For 7 crystals of space group C2/m, minimum direct gaps were computed with rSCAN, using GPAW 26.7.0, and are collected below. The geometries used here come from an earlier relaxation with PBE. The mean atomic mass is not a calculated result but follows directly from the formula.

```
crystal	minimum direct gap (eV)	mean atomic mass (u)
Ga2O3	2.6	37.49
Na2CO3	4.5	17.66
Si4Ge	1.1	36.99
V2Zn2O7	2.8	31.33
Zr2HfTiS8	0.4	55.44
Li2CO3	5.3	12.31
Si2Sn	0.8	58.29
```

There is a general tendency for a larger minimum direct gap to come with a lower mean atomic mass. An exception is Ga2O3 against Si4Ge. Its minimum direct gap is larger (2.6 eV against 1.1 eV), yet its mean atomic mass is higher (37.49 u against 36.99 u). Of all entries, Li2CO3 comes out with the largest minimum direct gap (5.3 eV) and Zr2HfTiS8 with the smallest minimum direct gap (0.4 eV).